Below are PBE values of formation energy and minimum direct gap for 13 crystals that contain beryllium, obtained with Quantum ESPRESSO. Mean atomic masses derive from the chemical formulas, not from the calculations.

| crystal | structure | mean atomic mass (u) | formation energy (eV/atom) | minimum direct gap (eV) |
|---|---|---|---|---|
| BeAl2O4 | Pnma | 18 | −2.93 | 6.126 |
| ZnBe5O6 | Cm | 17 | −2.45 | 4.082 |
| Be4TeO7 | F-43m | 23 | −2.11 | 1.194 |
| Be3CdO4 | Amm2 | 25 | −2.05 | 2.286 |
| Zn2BeO3 | Imm2 | 31 | −1.79 | 1.721 |
| Zn4BeS5 | I-4m2 | 43 | −0.84 | 2.410 |
| Be4CdSe5 | I-4m2 | 54 | −0.71 | 2.258 |
| Zn4BeSe5 | I-4m2 | 67 | −0.70 | 1.505 |
| Be2Cd3S5 | R3m | 52 | −0.67 | 1.583 |
| Mg2BeCd2Te5 | R3m | 92 | −0.54 | 1.339 |
| NaBeAs | P6_3/mmc | 36 | −0.39 | 1.337 |
| Be3Cd4Te6Se | R3m | 94 | −0.35 | 0.723 |
| BeBi3PS4 | P-43m | 88 | −0.19 | 0.767 |

The minimum direct gap ranges from 0.723 eV for Be3Cd4Te6Se to 6.126 eV for BeAl2O4. Where the formation energy is higher, the minimum direct gap is usually smaller. One departure: Be4CdSe5 exceeds Be4TeO7 in formation energy (−0.71 eV/atom against −2.11 eV/atom), while its minimum direct gap of 2.258 eV is larger than the 1.194 eV of Be4TeO7.